This table reports calculated band gap, density and mean nearest-neighbour distance for 8 crystals of space group P4/mmm that contain sulfur. The calculations were made with MS2 in GPAW. Not all of these crystals are necessarily possible to make, and calculations of this kind do not settle the question. Some exist only on paper.

```
crystal       band gap (eV)  density (g/cm³)  mean nearest-neighbour distance (Å)
Pb2SeS                 0.22            7.938                                3.016
Sn2Pb2TeSe2S           0.16            7.133                                2.974
TiPbSO2                0.33            6.917                                2.233
Sr2SeS                 2.75            4.083                                3.076
NbSF2                  0.00            3.485                                2.111
CaTiSO2                1.23            3.409                                2.204
Li4SeS                 3.45            2.341                                2.500
Li4SO                  3.10            1.806                                2.187
```

Among these crystals, the band gap reaches its maximum of 3.45 eV for Li4SeS and its minimum of 0.00 eV for NbSF2. Crystals with a higher density mostly have a smaller band gap. Compared with NbSF2, Pb2SeS has a higher density, 7.938 g/cm³ against 3.485 g/cm³. Its band gap, however, is larger: 0.22 eV for Pb2SeS and 0.00 eV for NbSF2. Averaged over the 3 crystals that contain lead, the band gap is 0.24 eV. For the rest of the table, the mean is 2.11 eV.